Crystals of space group R-3m that contain platinum and their calculated band gap, bulk modulus, formation energy and lattice parameter c

We list below the band gap, bulk modulus, formation energy and lattice parameter c of 7 crystals of space group R-3m that contain platinum. None of these numbers is measured: all come from PBE calculations run in VASP.

```
crystal  band gap (eV)  bulk modulus (GPa)  formation energy (eV/atom)  c (Å)
CoPtSe2          0.000               99.80                     −0.0804  22.19
Zr3PtS8          0.474               37.96                     −1.1643  17.23
PtSn3S8          0.995               40.14                     −0.3795  17.82
PtPb3S8          0.261               30.30                     −0.0822  18.07
AuPt             0.000              191.84                      0.0308  14.24
Ti3PtS8          0.162               43.23                     −0.9784  17.17
Hf3PtS8          0.515               41.37                     −1.1932  17.28
```

As a rule of thumb, a higher bulk modulus goes with a smaller band gap in this table, with some exceptions. PtSn3S8 and PtPb3S8 go against this. Although PtSn3S8 has the higher bulk modulus of the two (40.14 GPa and 30.30 GPa), its band gap of 0.995 eV is larger than the 0.261 eV of PtPb3S8. The bulk modulus is highest for AuPt, at 191.84 GPa, and lowest for PtPb3S8, at 30.30 GPa.